## Table of density and lattice parameter a for crystals of space group P-43m that contain arsenic

Below are the density and lattice parameter a of 12 crystals of space group P-43m that contain arsenic. Each value was computed with PBE+D3(BJ) in CP2K 2026.2.

```
crystal	density (g/cm³)	a (Å)
Al4AsP3	2.7	5.5079
Al4As3P	3.4	5.6221
Al4Sb3As	4.1	6.0396
Ga4AsP3	4.4	5.5214
In4AsP3	4.9	5.9654
Ga4As3P	5.0	5.6380
Ga3InAs4	5.3	5.8136
Ga4SbAs3	5.3	5.8183
In4As3P	5.3	6.0803
GaIn3As4	5.4	6.0291
In4SbAs3	5.5	6.2434
In4Sb3As	5.5	6.4612
```

Sorted by lattice parameter a, the crystals fall roughly into the same order by density. A larger lattice parameter a usually comes with a higher density. Compare Al4Sb3As (lattice parameter a 6.0396 Å, density 4.1 g/cm³) with Ga3InAs4 (lattice parameter a 5.8136 Å, density 5.3 g/cm³). The lattice parameter a is larger for Al4Sb3As, but the density is lower, contrary to the tendency. The lattice parameter a increases at each step of the series Al4AsP3 5.5079 Å, Ga4AsP3 5.5214 Å, In4AsP3 5.9654 Å, in which only one element changes, moving down a group of the periodic table.